Below, the minimum direct gaps are listed for 9 crystals of four elements. These values were obtained from calculations with PBE+rVV10L in VASP. The crystal structures had been relaxed with PBEsol before these calculations were made. The mean atomic mass is not a result of the calculations but follows directly from the formula.

```
crystal,structure,mean atomic mass (u),minimum direct gap (eV)
BaCdBiF,P4/nmm,119.4,0.2
RbYCdAs2,Cmc2_1,87.3,0.9
TaNbCu6Se8,P-42m,80.4,1.7
Cs2LiInCl4,P4mm,66.2,3.2
Ba3ZrTi2O9,P4/mmm,49.5,1.9
Sr3NbGaO7,I4mm,44.8,1.0
Li2ZrMoO6,R3,29.7,2.8
SiGeN2O,Cc,28.9,3.8
TiSiN2O,Cc,24.0,2.5
```

The minimum direct gap is largest for SiGeN2O (3.8 eV) and smallest for BaCdBiF (0.2 eV). Where the mean atomic mass is higher, the minimum direct gap is mostly smaller. Against this tendency, Cs2LiInCl4 has a higher mean atomic mass than Sr3NbGaO7 (66.2 u against 44.8 u) and still a larger minimum direct gap (3.2 eV against 1.0 eV).